Distance to the site's neighbours, change in volume per atom and maximum atomic spin moment of point defects in crystals that contain oxygen

Each row of the table is one of 20 point defects in crystals that contain oxygen, and the columns give the distance to the site's neighbours, change in volume per atom and maximum atomic spin moment. All values come from calculations with PBEsol, run in VASP.

\begin{tabular}{lrrrrr}
\hline
crystal & crystal structure & defect & mean distance to neighbours (Å) & change in volume (\%) & max. spin moment of an atom (μB) \\
\hline
SiO2 & C2 & N-doped, cell of 36 atoms & 1.6776 & 0.7 & 0.53 \\
Na3ClO & Pm-3m & 25\% P & 2.5726 & 15.7 & 0.35 \\
Zn2PHO5 & P-1 & 12.5\% Sb & 2.3856 & 4.9 & 0.34 \\
Mg2SiSnO6 & R3 & Ga-doped, cell of 40 atoms & 1.9961 & 2.2 & 0.06 \\
Li3Al2GaO6 & C2/m & Cd-doped, cell of 36 atoms & 2.1635 & 4.4 & 0.12 \\
Al2GaInO6 & R3 & 16.7\% N & 2.0274 & 2.1 & 0.49 \\
Ga2O3 & C2/m & 25\% Hg & 2.1607 & 7.4 & 0.41 \\
In2SiGeO7 & Cm & P-doped, cell of 33 atoms & 2.2078 & 4.0 & 0.29 \\
Li4H8Br3ClO4 & Pm & 25\% Ni & 2.0132 & -2.3 & 0.89 \\
ZrHfO4 & P2\_1/m & In-doped, cell of 24 atoms & 2.2192 & 1.2 & 0.38 \\
FeAl2O4 & spinel & Ag-doped, cell of 28 atoms & 2.1243 & 2.3 & 3.69 \\
K3Mo2IO7 & P6\_3/mmc & V-doped, cell of 26 atoms & 1.7224 & -1.4 & 0.24 \\
Ta2O5 & Cmmm & 10\% N & 1.9948 & -0.4 & 0.51 \\
AlGaIn2O6 & R3 & 25\% Zn & 2.1133 & -2.0 & 0.11 \\
SnSe2O6 & Pa-3 & Al-doped, cell of 36 atoms & 1.8948 & -3.9 & 0.08 \\
SnSiO4 & C222\_1 & Bi-doped, cell of 24 atoms & 2.1169 & 2.5 & 0.23 \\
W3MoO12 & P4 & 8.33\% N & 1.8096 & 1.7 & 0.40 \\
Zr3HfO8 & Pmm2 & 12.5\% N & 2.1319 & 2.5 & 0.51 \\
ScFeBi2O6 & R3 & Sn-doped, cell of 30 atoms & 2.1404 & -1.2 & 3.88 \\
CaRhO3 & Cmcm & 8.33\% N & 1.7958 & -0.2 & 0.35 \\
\hline
\end{tabular}

- Crystals with a larger change in volume per atom mostly have a larger distance to the site's neighbours as well, though not in every case.
- Compare Ga-doped Mg2SiSnO6 with Sn-doped ScFeBi2O6. Although Ga-doped Mg2SiSnO6 has the larger change in volume per atom (2.2 %, against -1.2 % for Sn-doped ScFeBi2O6), its distance to the site's neighbours of 1.9961 Å is smaller than the 2.1404 Å of Sn-doped ScFeBi2O6.
- The largest change in volume per atom in the table belongs to Na3ClO with 25% P, at 15.7 %. The smallest belongs to Al-doped SnSe2O6, at -3.9 %.